# Crystals that contain silicon: volume per atom and formation energy

Using SevenNet-0 in SevenNet, we calculated the volume per atom and formation energy of 8 crystals that contain silicon, and the results are listed below. Mean atomic mass needs no calculation of the crystal. It is fixed by the formula.

```
crystal    structure  volume per atom (Å³)  formation energy (eV/atom)  mean atomic mass (u)
TaNbSiC          R3m                 14.24                      -0.587                    78
CoPdSi2         P2_1                 12.61                      -0.509                    55
Co2Si       P6_3/mmc                 10.64                      -0.424                    49
CoNiSi          P3m1                 10.77                      -0.493                    49
CoNiSi2       Pmc2_1                 11.95                      -0.557                    43
Zr2SiSnO8       Pmmm                 11.83                      -2.589                    38
SnSiO4            Pc                 18.52                      -2.089                    35
TiSi3O8         Immm                  8.68                      -2.682                    22
```

A higher formation energy mostly comes with a higher mean atomic mass in this table, though not in every case. Exceptions exist. Take Co2Si: its formation energy, -0.424 eV/atom, is higher than that of TaNbSiC, -0.587 eV/atom. Yet its mean atomic mass, 49 u, is lower than that of TaNbSiC, 78 u.